The table below lists the formation energy and density of 9 crystals of space group P3m1, calculated with rSCAN in VASP.

```
crystal       formation energy (eV/atom)  density (g/cm³)
CrMo7N8                            -0.55             8.84
Zn2Hg2Te2SeS                       -0.43             6.61
ReWMoO9                            -2.00             6.24
AlIn2N3                            -0.54             5.99
ZnCdSeS                            -0.81             4.98
InAlSb2                            -0.23             4.96
SiGe3                               0.03             4.61
MgZnSeS                            -1.21             3.68
AlBN2                              -1.16             3.34
```

The highest density in the table belongs to CrMo7N8 (8.84 g/cm³), whereas the lowest density is found for AlBN2 (3.34 g/cm³). For the crystals considered here, the density and the formation energy vary largely independently of each other.